We computed the formation energy and volume per atom of 19 crystals that contain germanium at the r2SCAN level in the unnamed code, and the table gathers the values.

```json
[
  {"crystal": "GaRu3Ge2 (P6/mmm)", "formation energy (eV/atom)": 0.021, "volume per atom (Å³)": 16.5},
  {"crystal": "Ga2Si3Ge (F222)", "formation energy (eV/atom)": 0.338, "volume per atom (Å³)": 16.8},
  {"crystal": "WSiGe2O8 (Cmm2)", "formation energy (eV/atom)": -1.995, "volume per atom (Å³)": 9.5},
  {"crystal": "SrAl2Ge2 (P-3m1)", "formation energy (eV/atom)": -0.492, "volume per atom (Å³)": 23.1},
  {"crystal": "YNbBe2SiGe (P3m1)", "formation energy (eV/atom)": -0.565, "volume per atom (Å³)": 15.2},
  {"crystal": "ScZn2Ge2 (I4/mmm)", "formation energy (eV/atom)": -0.219, "volume per atom (Å³)": 17.5},
  {"crystal": "CoAg2GeSe4 (Pmn2_1)", "formation energy (eV/atom)": -0.255, "volume per atom (Å³)": 24.4},
  {"crystal": "ZrWSiGe (Pmm2)", "formation energy (eV/atom)": -0.157, "volume per atom (Å³)": 17.0},
  {"crystal": "HfGe2N4 (I-42d)", "formation energy (eV/atom)": -0.594, "volume per atom (Å³)": 11.7},
  {"crystal": "CdGeP2 (I-42d)", "formation energy (eV/atom)": -0.171, "volume per atom (Å³)": 22.5},
  {"crystal": "Ga4Co6Ge3Sn (C2)", "formation energy (eV/atom)": -0.045, "volume per atom (Å³)": 13.3},
  {"crystal": "GePb2C (R3m)", "formation energy (eV/atom)": 0.960, "volume per atom (Å³)": 25.2},
  {"crystal": "SiGe5Pb4 (Imm2)", "formation energy (eV/atom)": 0.236, "volume per atom (Å³)": 29.6},
  {"crystal": "Si4Ge3C (P3m1)", "formation energy (eV/atom)": 0.277, "volume per atom (Å³)": 18.4},
  {"crystal": "PdGe (zinc blende)", "formation energy (eV/atom)": 0.044, "volume per atom (Å³)": 21.7},
  {"crystal": "Cs2Ge2O3 (R-3m)", "formation energy (eV/atom)": -1.504, "volume per atom (Å³)": 23.8},
  {"crystal": "GeSnS2 (R-3m)", "formation energy (eV/atom)": -0.270, "volume per atom (Å³)": 22.0},
  {"crystal": "SiGeO4 (P-3m1)", "formation energy (eV/atom)": -2.276, "volume per atom (Å³)": 18.7},
  {"crystal": "CoGe2 (I4/mmm)", "formation energy (eV/atom)": 0.374, "volume per atom (Å³)": 13.9}
]
```

The volume per atom ranges from 9.5 Å³ for WSiGe2O8 to 29.6 Å³ for SiGe5Pb4. In this table, the formation energy shows no clear dependence on the volume per atom. For Si4Ge3C and SiGeO4 the volume per atom is nearly the same, 18.4 Å³ and 18.7 Å³, whereas the formation energy differs clearly: 0.277 eV/atom for Si4Ge3C and -2.276 eV/atom for SiGeO4.